Computed bulk modulus, minimum optical phonon frequency, volume per atom and Young's modulus of crystals of space group P2_1/m

This table covers 10 crystals of space group P2_1/m. Its columns show the bulk modulus, minimum optical phonon frequency, volume per atom and Young's modulus. Each value is the result of a calculation with PET-OMat-S+D3(BJ), done in UPET.

| crystal | bulk modulus (GPa) | min. optical phonon at Γ (cm⁻¹) | volume per atom (Å³) | Young's modulus (GPa) |
|---|---|---|---|---|
| WMoSe3S | 54.5 | 22.54 | 19.3 | 85 |
| W2TeSe3 | 51.8 | 19.90 | 21.3 | 82 |
| ZrS3 | 42.6 | 73.78 | 20.1 | 62 |
| In3BiS6 | 40.2 | 30.90 | 22.9 | 53 |
| Sn2Se3S | 37.3 | 41.35 | 25.1 | 49 |
| InBiSe3 | 35.3 | 41.63 | 26.6 | 46 |
| CdSCl | 51.2 | 53.53 | 22.3 | 39 |
| GaIn3Se4 | 29.1 | 17.55 | 28.2 | 39 |
| BiSbSe2I2 | 20.1 | 24.34 | 31.4 | 23 |
| CdHgBr2Cl2 | 17.9 | 13.81 | 27.9 | 17 |

The volume per atom and the bulk modulus tend to move in opposite directions. Where the volume per atom is larger, the bulk modulus is usually lower. W2TeSe3 and ZrS3 go against the trend. The volume per atom is 21.3 Å³ for W2TeSe3 and 20.1 Å³ for ZrS3. But the bulk modulus is 51.8 GPa for W2TeSe3 and 42.6 GPa for ZrS3, so it is higher for W2TeSe3.